We begin with a table of 10 crystals that contain platinum and their formation energy, minimum optical phonon frequency and maximum zone-centre phonon frequency without LO shift. The values come from calculations with PET-OMat-S, carried out in UPET 0.3.1. The mean atomic mass follows from the formula alone, so it is not among the calculated results.

| crystal | structure | formation energy (eV/atom) | min. optical phonon at Γ (cm⁻¹) | mean atomic mass (u) | max. phonon at Γ, no LO shift (cm⁻¹) |
|---|---|---|---|---|---|
| MnGaPtRu | F-43m | −0.369 | 149.25 | 105 | 222 |
| VPtSi | P-62m | −0.618 | 91.75 | 91 | 411 |
| CoPtSiGe | Pmn2_1 | −0.456 | 76.67 | 89 | 370 |
| Al6CoPt5 | Cmmm | −0.877 | −40.51 | 100 | 375 |
| Fe3Ni2Pt | P4/mmm | −0.089 | 82.08 | 80 | 266 |
| CuAuPtRu | Pmm2 | 0.140 | 74.06 | 139 | 195 |
| Ti2TaNi6Pt3 | Pmm2 | −0.536 | 74.61 | 101 | 284 |
| Co3Ni3Pt | R3m | 0.038 | 51.10 | 78 | 275 |
| CrPtTe2 | P-3m1 | −0.114 | 45.68 | 126 | 183 |
| PtRu5 | Pmmm | 0.064 | 103.24 | 117 | 219 |

The maximum zone-centre phonon frequency without LO shift of VPtSi, 411 cm⁻¹, is the highest in the table, while that of CrPtTe2, 183 cm⁻¹, is the lowest. Crystals with a higher formation energy tend to have a lower maximum zone-centre phonon frequency without LO shift.

The tendency is not without exceptions. Compare Co3Ni3Pt with MnGaPtRu: the formation energy of Co3Ni3Pt, 0.038 eV/atom, is higher than the −0.369 eV/atom of MnGaPtRu, and yet the maximum zone-centre phonon frequency without LO shift of Co3Ni3Pt, 275 cm⁻¹, is higher than that of MnGaPtRu, 222 cm⁻¹. On average, the maximum zone-centre phonon frequency without LO shift is 212 cm⁻¹ for the 3 crystals that contain ruthenium and 309 cm⁻¹ for the rest. The table gives the phonon frequencies of the structure. Negative values here are imaginary frequencies, which indicate that the structure is not stable in this arrangement.